Crystals that contain aluminium compared by lattice thermal conductivity at 300 K and mean nearest-neighbour distance

The following values of the lattice thermal conductivity at 300 K and mean nearest-neighbour distance refer to 13 crystals that contain aluminium and were obtained from PET-MAD-S 1.6 calculations performed with UPET. While the other quantities are calculated, the mean atomic mass is fixed by the chemical formula.

```
crystal             lattice thermal conductivity at 300 K (W/(m K))  mean nearest-neighbour distance (Å)  mean atomic mass (u)
LiAlO2 (P4_12_12)                                              18.0                                 1.80                 16.48
ScAlN2 (R3m)                                                   75.3                                 1.94                 24.99
Al2GaN3 (P-3m1)                                                16.0                                 2.04                 27.62
AlSiP (R3m)                                                    87.8                                 2.34                 28.68
AlP (P4_2/mnm)                                                 56.3                                 2.35                 28.98
Al2GaInN4 (I-4)                                                57.9                                 1.93                 36.82
Al3Ga2P5 (I-4m2)                                               39.2                                 2.37                 37.53
Al2GaInP4 (P3m1)                                               37.1                                 2.39                 45.30
Al2BAs3 (P3m1)                                                 47.9                                 2.27                 48.26
AlAs (P4_2/mnm)                                                33.4                                 2.44                 50.95
Al2GaSb2P (Cm)                                                 23.6                                 2.48                 66.36
Al3GaSb4 (R3m)                                                 33.5                                 2.67                 79.71
Al3Ga3Sb5As (P3m1)                                             25.4                                 2.61                 81.15
```

The lattice thermal conductivity at 300 K ranges from 16.0 W/(m K) for Al2GaN3 to 87.8 W/(m K) for AlSiP. The values of the mean nearest-neighbour distance and of the lattice thermal conductivity at 300 K appear largely unrelated in the present selection. Separating the 7 crystals that contain gallium from the others gives mean lattice thermal conductivity at 300 K values of 33.2 W/(m K) and 53.1 W/(m K) respectively. The mean nearest-neighbour distance hardly distinguishes AlSiP (2.34 Å) from Al3Ga2P5 (2.37 Å), whereas the lattice thermal conductivity at 300 K does, being 87.8 W/(m K) for the former and 39.2 W/(m K) for the latter.